Calculated values of formation energy, density of states near the Fermi level, density and maximum atomic spin moment for 7 crystals of space group I4/mmm that contain cobalt are collected in the table. The calculations used r2SCAN in VASP 6.6.1.

\begin{tabular}{lrrrr}
\hline
crystal & formation energy (eV/atom) & DOS within 0.2 eV of the Fermi level (states/eV per atom) & density (g/cm³) & max. spin moment of an atom (μB) \\
\hline
CoCu8 & 0.0527 & 0.3 & 9.090 & 1.836 \\
CoNi3 & 0.0023 & 1.0 & 9.212 & 1.951 \\
Co5Ni4 & -0.0160 & 0.9 & 9.213 & 1.917 \\
Co4Pt5 & -0.1219 & 0.7 & 16.399 & 2.140 \\
Ti3Co4 & -0.2396 & 0.6 & 6.793 & 1.687 \\
Al3Co4 & -0.2704 & 0.6 & 6.216 & 1.585 \\
CaCo2As2 & -0.6306 & 0.4 & 6.296 & 0.854 \\
\hline
\end{tabular}

- The formation energy is highest for CoCu8 (0.0527 eV/atom) and lowest for CaCo2As2 (−0.6306 eV/atom).
- Crystals with a larger maximum atomic spin moment mostly have a higher formation energy as well, though not without exceptions.
- Against the trend, the formation energy of Co4Pt5 (−0.1219 eV/atom) is lower than that of CoCu8 (0.0527 eV/atom), even though the maximum atomic spin moment of Co4Pt5 is larger, 2.140 μB against 1.836 μB.